### Calculated minimum direct gap and formation energy of crystals that contain lutetium

The following table gives calculated values for 19 crystals that contain lutetium: the minimum direct gap and formation energy, obtained with PBE in VASP.

```
crystal            minimum direct gap (eV)  formation energy (eV/atom)
LuYAl2O6 (R3)                        5.274                       -3.27
LuYO3 (P-3m1)                        4.220                       -3.58
LuY2ScO6 (P3m1)                      4.158                       -3.51
SrLuGaO4 (I4mm)                      3.753                       -2.65
LaLu2AlO6 (Amm2)                     3.638                       -3.26
LaLuO3 (P-3m1)                       3.398                       -3.46
La2LuScO6 (Cm)                       3.362                       -3.48
LuInSi2O7 (C2)                       3.344                       -2.72
LuGa3O6 (R3)                         2.848                       -2.24
LuYV2O8 (I-4m2)                      2.846                       -3.07
LuYO3 (I4/mcm)                       2.650                       -3.30
LuYSc2O6 (P4/mmm)                    2.474                       -3.00
LuInO3 (P3m1)                        1.776                       -2.51
LuTlTeSe (R3m)                       1.730                       -1.17
LuScBi2O6 (P3m1)                     1.721                       -2.22
Lu2MgSe4 (spinel)                    1.474                       -1.68
LuAlN2 (I4_1/amd)                    1.374                       -1.36
LuN (rock salt)                      0.803                       -1.89
LuN (P4/nmm)                         0.597                       -1.31
```

The formation energy ranges from -3.58 eV/atom for LuYO3 (P-3m1) to -1.17 eV/atom for LuTlTeSe. As a tendency, a higher formation energy goes with a smaller minimum direct gap. A few crystals may depart from it. The trend does not hold for SrLuGaO4 and LuYO3 (I4/mcm). Although SrLuGaO4 has the higher formation energy, -2.65 eV/atom compared with -3.30 eV/atom, its minimum direct gap of 3.753 eV is larger than that of LuYO3 (I4/mcm), 2.650 eV.